**Maximum atomic spin moment and gap between filled and empty levels calculated for point defects in crystals that contain iodine**

For 8 point defects in crystals that contain iodine, the maximum atomic spin moment and gap between filled and empty levels are given in the following table. The values were obtained from calculations with PBEsol in VASP.

\begin{tabular}{lrrrr}
\hline
crystal & crystal structure & defect & max. spin moment of an atom (μB) & gap between filled and empty levels (eV) \\
\hline
CdI2 & – & 7.14\% S, sheet & 0.390 & 0.18 \\
SrLi4Se2I2 & P4/mmm & I vacancy (8-fold site), cell of 35 atoms & 0.006 & 0.00 \\
K3I2Cl & C2/m & Cl vacancy, +2.4\% biaxial strain in the (11-20) plane, cell of 23 atoms & 0.009 & 0.11 \\
FePI & Pmn2\_1 & Fe-on-P antisite, cell of 24 atoms & 2.656 & 0.29 \\
CsI & rock salt & Cs vacancy, cell of 31 atoms & 0.076 & 0.00 \\
BaScIO2 & Cmcm & Te-doped, cell of 30 atoms & 0.361 & 0.03 \\
LiIO3 & P6\_3 & I vacancy, cell of 29 atoms & 0.081 & 0.00 \\
AsI3 & – & Ge-doped, sheet, cell of 32 atoms & 0.168 & 0.11 \\
\hline
\end{tabular}

As a rule, crystals with a larger maximum atomic spin moment are seen to have a larger gap between filled and empty levels as well, although there are exceptions. Not all crystals follow the trend, as the I vacancy in LiIO3 and the Cl vacancy in K3I2Cl show. The maximum atomic spin moment is larger for the I vacancy in LiIO3 (0.081 μB versus 0.009 μB), but the gap between filled and empty levels of the I vacancy in LiIO3, 0.00 eV, is smaller than that of the Cl vacancy in K3I2Cl, 0.11 eV.